### Effective hole mass, density and mean nearest-neighbour distance of crystals that contain tin

Here we compare effective hole mass, density and mean nearest-neighbour distance for 9 crystals that contain tin. The values come from calculations with r2SCAN+D3(BJ), run in VASP 6.6.1.

| crystal | structure | hole mass (mₑ) | density (g/cm³) | mean nearest-neighbour distance (Å) |
|---|---|---|---|---|
| ZnSn2O3 | Cmm2 | 0.390 | 5.7 | 2.07 |
| Sn3Se4S2 | P3m1 | 0.636 | 5.4 | 2.66 |
| HfSn2S6 | P-3m1 | 1.056 | 4.9 | 2.56 |
| SnSeS | C2/m | 0.493 | 5.2 | 2.61 |
| Si4SnC5 | P3m1 | 0.603 | 4.3 | 1.89 |
| K2Hg3Sn2S8 | C2 | 0.888 | 4.8 | 2.50 |
| MgZnSn2O6 | R3 | 2.042 | 6.3 | 2.02 |
| Sn4Se3S5 | Pm | 0.648 | 5.0 | 2.60 |
| CdSnO2 | P4mm | 0.734 | 6.5 | 2.19 |

Effective hole mass spans from 0.390 mₑ for ZnSn2O3 to 2.042 mₑ for MgZnSn2O6. So MgZnSn2O6 has the largest effective hole mass and ZnSn2O3 the smallest effective hole mass. Compare mean nearest-neighbour distance with effective hole mass. No clear pattern emerges in this table.